This table gives band gap, effective electron mass, effective hole mass and mean nearest-neighbour distance for 9 single layers that contain chlorine. Calculations done in the unnamed plane-wave code at the r2SCAN level.

```json
[
  {"crystal": "RbNbCl6", "band gap (eV)": 2.498, "electron mass (mₑ)": 1.3, "hole mass (mₑ)": 1.4, "mean nearest-neighbour distance (Å)": 2.51},
  {"crystal": "Sn2AsPCl2", "band gap (eV)": 1.930, "electron mass (mₑ)": 0.1, "hole mass (mₑ)": 0.2, "mean nearest-neighbour distance (Å)": 2.41},
  {"crystal": "Zr4IN4Cl3", "band gap (eV)": 2.231, "electron mass (mₑ)": 0.3, "hole mass (mₑ)": 0.5, "mean nearest-neighbour distance (Å)": 2.33},
  {"crystal": "Sn2BiPCl2", "band gap (eV)": 0.661, "electron mass (mₑ)": 0.1, "hole mass (mₑ)": 0.1, "mean nearest-neighbour distance (Å)": 2.45},
  {"crystal": "Sn2PNCl2", "band gap (eV)": 0.959, "electron mass (mₑ)": 0.2, "hole mass (mₑ)": 0.3, "mean nearest-neighbour distance (Å)": 2.23},
  {"crystal": "LiNbCl6", "band gap (eV)": 2.533, "electron mass (mₑ)": 2.3, "hole mass (mₑ)": 2.2, "mean nearest-neighbour distance (Å)": 2.38},
  {"crystal": "Sn2SbPCl2", "band gap (eV)": 1.105, "electron mass (mₑ)": 0.1, "hole mass (mₑ)": 0.2, "mean nearest-neighbour distance (Å)": 2.44},
  {"crystal": "Zr8IBrN8Cl6", "band gap (eV)": 2.239, "electron mass (mₑ)": 0.4, "hole mass (mₑ)": 0.5, "mean nearest-neighbour distance (Å)": 2.32},
  {"crystal": "Zr4BrN4Cl3", "band gap (eV)": 2.246, "electron mass (mₑ)": 0.4, "hole mass (mₑ)": 0.5, "mean nearest-neighbour distance (Å)": 2.31}
]
```

Crystals with a larger band gap mostly have a larger effective hole mass too. Not without exceptions. Sn2AsPCl2 is an exception with respect to Sn2PNCl2. Its band gap is larger (1.930 eV against 0.959 eV), but its effective hole mass is smaller (0.2 mₑ against 0.3 mₑ). The band gap of LiNbCl6 is the largest here, 2.533 eV. That of Sn2BiPCl2 is the smallest, 0.661 eV.